# Results for crystals that contain chlorine: calculated effective electron mass and minimum direct gap

Listed below are the effective electron mass and minimum direct gap of 9 crystals that contain chlorine, as obtained from calculations at the PBEsol level with Quantum ESPRESSO.

<table>
<tr><th>crystal</th><th>structure</th><th>electron mass (mₑ)</th><th>minimum direct gap (eV)</th></tr>
<tr><td>InCl</td><td>rock salt</td><td>0.3</td><td>1.0</td></tr>
<tr><td>CsSe3Cl</td><td>R3m</td><td>2.4</td><td>1.1</td></tr>
<tr><td>IClO</td><td>R-3</td><td>0.7</td><td>1.4</td></tr>
<tr><td>Li2TlBiCl6</td><td>Fm-3m</td><td>1.1</td><td>1.4</td></tr>
<tr><td>Rb4TiPtCl12</td><td>P-3m1</td><td>1.1</td><td>1.8</td></tr>
<tr><td>Cs4N3Cl3</td><td>Cm</td><td>2.7</td><td>2.4</td></tr>
<tr><td>In5Cl9</td><td>R-3c</td><td>0.5</td><td>2.6</td></tr>
<tr><td>Cs3ZnCl5</td><td>I4/mcm</td><td>0.4</td><td>4.4</td></tr>
<tr><td>Rb3Ca2Cl7</td><td>I4/mmm</td><td>0.4</td><td>5.1</td></tr>
</table>

Among the crystals in the table, Cs4N3Cl3 has the largest effective electron mass, at 2.7 mₑ, and InCl has the smallest effective electron mass, at 0.3 mₑ. No clear relation between effective electron mass and minimum direct gap is apparent in this table. Of the crystals in the table, 3 contain caesium. Their effective electron mass averages 1.8 mₑ, against 0.7 mₑ for the others.